## Phosphorus-doped crystals: maximum gap near the Fermi level, substitution energy and change in volume per atom

For 12 phosphorus-doped crystals I ran PBE+D3(BJ) calculations in VASP. The table shows the resulting maximum gap near the Fermi level, substitution energy and change in volume per atom.

\begin{tabular}{lrrrrr}
\hline
crystal & crystal structure & defect & max. gap near the Fermi level (eV) & substitution energy (eV) & change in volume (\%) \\
\hline
BiSbSe2I2 & Pmn2\_1 & P-doped, cell of 24 atoms & 1.0 & 1.8 & -0.75 \\
BiSCl & Pnma & P-doped, cell of 24 atoms & 1.5 & 2.4 & -0.76 \\
W2Mo2SeS7 & Cm & P-doped, cell of 24 atoms & 0.5 & 1.8 & -0.77 \\
WS2 & P6\_3/mmc & P-doped, cell of 24 atoms & 0.6 & 1.8 & -0.82 \\
WMoSe2S2 & P-6m2 & P-doped, cell of 24 atoms & 0.5 & 1.6 & -0.90 \\
Mo2Se3S & P3m1 & P-doped, cell of 24 atoms & 0.2 & 1.5 & -0.95 \\
Sb4Se3SI4 & Pm & P-doped, cell of 24 atoms & 1.2 & 1.7 & -1.15 \\
Mo4Se7S & P3m1 & P-doped, cell of 36 atoms & 0.2 & 1.2 & -1.22 \\
Ga4Se3S & P3m1 & P-doped, cell of 32 atoms & 0.5 & 1.5 & -1.32 \\
MoS2 & P6\_3/mmc & P-doped, +1\% biaxial strain in the (0001) plane, cell of 24 atoms & 0.4 & 1.7 & -1.78 \\
WMoS4 & R3m & P-doped, +1\% biaxial strain in the (0001) plane, cell of 24 atoms & 0.2 & 1.7 & -2.03 \\
Bi3SbTe6 & R3m & P-doped, cell of 30 atoms & 0.2 & 1.2 & -2.17 \\
\hline
\end{tabular}

I see a tendency for a larger change in volume per atom to come with a higher substitution energy, with a few entries that don't follow it. One case that doesn't fit is P-doped Mo2Se3S compared with P-doped MoS2. The change in volume per atom of P-doped Mo2Se3S is −0.95 % and that of P-doped MoS2 is −1.78 %, but the substitution energy of P-doped Mo2Se3S (1.5 eV) is lower than the 1.7 eV of P-doped MoS2. The change in volume per atom ranges from −2.17 % for P-doped Bi3SbTe6 up to −0.75 % for P-doped BiSbSe2I2. Each defect is neutral, and its energy assumes atoms are exchanged with the pure elements.